# Exercise: densities of states near the Fermi level across crystals of three elements

The table below lists the calculated densities of states near the Fermi level of 15 crystals of three elements, obtained with HSE06 in the unnamed code. Structural relaxation was not part of these runs: it had been done before with r2SCAN. Mean atomic masses need no calculation of this kind, since they follow from the formula.

| crystal | DOS within 0.2 eV of the Fermi level (states/eV per atom) | mean atomic mass (u) |
|---|---|---|
| Sc5As4Se (I4/m) | 0.181 | 60 |
| Sc3AlO (Pm-3m) | 0.546 | 36 |
| AlGaNi2 (Heusler) | 0.301 | 54 |
| TiAl2Ni (P4/mmm) | 0.321 | 40 |
| HfGaNi (P-62m) | 0.198 | 102 |
| CaCu2Ge2 (I4/mmm) | 0.253 | 62 |
| Al4Ni5Cu (P4/mmm) | 0.308 | 46 |
| MoSiC2 (P6_3mc) | 0.216 | 37 |
| Al2RhRu (Heusler) | 0.200 | 64 |
| CaNi2Ge2 (I4/mmm) | 0.454 | 61 |
| TaNbN2 (Pmm2) | 0.025 | 75 |
| CaAg2Ge2 (I4/mmm) | 0.252 | 80 |
| Ti2RuMo (Heusler) | 0.801 | 73 |
| Sr2Cu3O5 (Cmmm) | 0.251 | 45 |
| InCu4Au (F-43m) | 0.340 | 94 |

Of all entries, Ti2RuMo shows the highest density of states near the Fermi level (0.801 states/eV per atom), while TaNbN2 shows the lowest (0.025 states/eV per atom). Within this table, density of states near the Fermi level and mean atomic mass show no clear relation. Both CaAg2Ge2 and Sr2Cu3O5 have close values of density of states near the Fermi level (0.252 states/eV per atom and 0.251 states/eV per atom), yet CaAg2Ge2 has a mean atomic mass of 80 u and Sr2Cu3O5 one of 45 u.